**Crystals of space group R-3m: densities of states near the Fermi level**

This table contains 8 crystals of space group R-3m with their densities of states near the Fermi level, calculated with SCAN in VASP 6.6.1. Crystal structures were relaxed with PBE before these calculations. Unlike the other columns, mean atomic mass does not come from the calculations but from the formula.

| crystal | mean atomic mass (u) | DOS within 0.2 eV of the Fermi level (states/eV per atom) |
|---|---|---|
| CaGa2Sb2 | 84.6 | 0.061 |
| Zn3Au | 98.3 | 0.257 |
| Li4InAuSn2 | 72.1 | 0.293 |
| Li4InAgSn2 | 61.0 | 0.313 |
| NbSiO4 | 30.8 | 0.339 |
| NiRuSi4 | 45.4 | 0.339 |
| TaW4 | 183.3 | 0.369 |
| In2Ni3 | 81.1 | 0.485 |

The values of density of states near the Fermi level give no clear indication of mean atomic mass here. The largest value of density of states near the Fermi level belongs to In2Ni3 (0.485 states/eV per atom), the smallest to CaGa2Sb2 (0.061 states/eV per atom).